Below are the minimum optical phonon frequency and formation energy of 12 crystals that contain tungsten, as calculated using SevenNet-0 in SevenNet.

| crystal | min. optical phonon at Γ (cm⁻¹) | formation energy (eV/atom) |
|---|---|---|
| TaNbW2Mo2 (Amm2) | 65 | -0.18 |
| W2MoSi6 (Immm) | 77 | -0.47 |
| TaW6 (Fmmm) | 25 | -0.06 |
| TaWCN (R3m) | 78 | -0.36 |
| Al3W (I4/mmm) | 99 | -0.22 |
| WMo3N4 (P-6m2) | 53 | -0.39 |
| WS3 (ReO3 type) | -140 | 0.08 |
| PtW3Si5 (Imm2) | 68 | -0.43 |
| WMo3C4 (Pmm2) | 88 | -0.09 |
| Ti2V2WMo (C2/m) | 60 | -0.11 |
| HfCrW (Imma) | 65 | -0.24 |
| WSnSeS3 (Ima2) | -74 | -0.50 |

No clear trend links minimum optical phonon frequency with formation energy across these crystals. The formation energy ranges from -0.50 eV/atom for WSnSeS3 to 0.08 eV/atom for WS3.

For clarity, any negative phonon frequency listed in the table stands for an imaginary mode and signifies that the structure is not stable in this form. The calculations do not indicate which of these crystals can be made. Some have so far been described only on paper.